The table lists 14 point defects in crystals that contain palladium with their distance to the site's neighbours and change in volume per atom. Every value comes from my PBEsol calculations in VASP.

```
crystal     crystal structure                                                                defect  mean distance to neighbours (Å)  change in volume (%)
HfPdSi                   Pnma                                                              12.5% Zr                             3.03                  0.30
K2PdCl4                P4/mmm  Sr-doped, +0.75% biaxial strain in the (001) plane, cell of 28 atoms                             3.03                 -1.68
Ga5Pd                  I4/mcm                                            In-doped, cell of 24 atoms                             2.83                  4.97
AgAu2Pd                  P2/m                                                              12.5% Mg                             2.83                 -0.23
Ti2Pd3Si2                 R3m                                                                25% Ge                             2.83                  0.80
PdPt4                    C2/m                     12.5% Ni, +0.5% biaxial strain in the (001) plane                             2.73                 -1.84
Pd                        fcc                                            Ir-doped, cell of 27 atoms                             2.72                 -0.18
PdPt3Si3Ge                 Pm                                                              8.33% Ga                             2.67                  0.28
Na2PdC2                 P-3m1  Sr-doped, −1.2% biaxial strain in the (0001) plane, cell of 30 atoms                             2.67                 -0.05
NiPd                     R-3m                                                              12.5% In                             2.66                  2.04
Ti5Pd3Si8                  Pm                                            Au-doped, cell of 32 atoms                             2.65                  0.94
PdPtSi2                Pmn2_1                                                              12.5% Zn                             2.65                  0.12
Pd3Pb2S2                 R-3m                                                                25% As                             2.63                 -2.59
Ag2PdO2                  Immm                                                               7.14% N                             2.05                 -0.44
```

I get the largest change in volume per atom for In-doped Ga5Pd (4.97 %) and the smallest change in volume per atom for Pd3Pb2S2 with 25% As (-2.59 %). There is no pattern I can make out linking distance to the site's neighbours to change in volume per atom for these crystals.